Below are 11 crystals of space group I4/mmm that contain sulfur with their band gap, mean nearest-neighbour distance and maximum zone-centre phonon frequency without LO shift. The values come from calculations with PBEsol, run in VASP.

```
crystal	band gap (eV)	mean nearest-neighbour distance (Å)	max. phonon at Γ, no LO shift (cm⁻¹)
Sb2TeS2	0.00	2.831	291.28
V2TlS2	0.00	2.539	434.19
BaAu2S2	0.00	2.788	237.42
CdCu2S2	0.00	2.485	279.24
Pb5Se3S2	0.16	2.967	190.75
MgSn2SeS2	0.31	2.691	264.85
MgGe2SeS2	0.40	2.676	227.16
Mg3Zn2S5	0.60	2.542	327.82
MgPb2SeS2	0.89	2.718	266.47
Ba3SO2	1.72	2.723	283.41
Th2SN2	1.82	2.512	589.25
```

The maximum zone-centre phonon frequency without LO shift varies without a clear pattern as the band gap changes. Consider MgGe2SeS2 0.40 eV, MgSn2SeS2 0.31 eV, MgPb2SeS2 0.89 eV. One element goes down a group from each crystal to the next. The band gap does not change in one direction. With PBEsol, band gaps usually come out smaller than measured.